VASP was used to compute the band gap on the k-point mesh, volume per atom and formation energy of 15 crystals that contain lead with PBE+U. The table collects the results. Zero stands for any gap under 0.1 eV.

```
crystal      structure  gap on the k-point mesh (eV)  volume per atom (Å³)  formation energy (eV/atom)
VPb2O4        P4_2/mbc                          1.47                  16.7                       −1.92
Eu4Rh7Pb6        Im-3m                          0.00                  22.5                       −0.30
NaMnPbO4          Cmcm                          0.56                  15.8                       −1.62
V6MnPb2O18          R3                          1.65                  13.3                       −2.18
NiWPb2O6         Fm-3m                          3.11                  13.1                       −1.75
CrPb3O4F        I4/mcm                          1.33                  15.9                       −1.65
GdNi4Pb2        I4/mcm                          0.00                  17.5                       −0.10
Ni6PbO8           I4/m                          0.39                  14.1                       −0.98
Gd2Cu2Pb        P4/mbm                          0.00                  22.7                       −0.33
RbNiPbF7          Cmcm                          1.99                  15.8                       −2.46
CoPb2TeO6       P2_1/c                          1.83                  13.3                       −1.48
Ti4Ni3PbO12       Im-3                          1.87                  10.7                       −2.55
Nb2Cr2PbO9      Cmc2_1                          1.31                  13.6                       −2.48
NiPbO3             R3c                          0.38                  12.3                       −1.29
Fe3Pb2O5          P2/m                          1.81                  15.0                       −1.35
```

- In most cases, the crystal with the higher formation energy has the smaller band gap on the k-point mesh.
- The tendency does not hold for CoPb2TeO6 and Nb2Cr2PbO9. With −1.48 eV/atom against −2.48 eV/atom, CoPb2TeO6 has the higher formation energy, but with 1.83 eV against 1.31 eV, its band gap on the k-point mesh is larger.
- GdNi4Pb2 has the highest formation energy in the table, at −0.10 eV/atom. Ti4Ni3PbO12 has the lowest, at −2.55 eV/atom.
- 11 crystals in the table contain oxygen. Their mean formation energy is −1.75 eV/atom. For the rest, it is −0.80 eV/atom.